The table lists the ionisation energy, band gap and electron affinity of 9 films with (001) faces, calculated with PBE+D3(BJ) in VASP. Prior to these calculations, the structures were relaxed with PBEsol.

```
crystal	crystal structure	film	ionisation energy (eV)	band gap (eV)	electron affinity (eV)
KCl(001)	rock salt	6.2 Å	6.2	4.986	1.24
Na3AlP2(001)	Ibam	4.5 Å	2.9	0.722	2.15
Ba2PbO4(001)	I4/mmm	13.3 Å	4.0	1.575	2.42
SrMgO2(001)	Pnma	5.4 Å	5.5	2.653	2.80
Ge(001)	diamond	4.3 Å, H-capped	5.4	2.132	3.24
Na3PS4(001)	I-43m	6.9 Å	6.0	2.678	3.29
ZnO(001)	rock salt	8.5 Å	5.1	0.815	4.27
SiO2(001)	P4_32_12	8.8 Å	8.1	3.592	4.50
SnO2(001)	rutile	6.4 Å	6.8	0.837	6.01
```

Of the crystals in the table, KCl(001) had the largest band gap (4.986 eV) and Na3AlP2(001) the smallest band gap (0.722 eV). In most cases, a larger band gap was accompanied by a higher ionisation energy. An exception was SrMgO2(001), whose band gap of 2.653 eV exceeded the 0.837 eV of SnO2(001), while its ionisation energy of 5.5 eV was lower than the 6.8 eV of SnO2(001).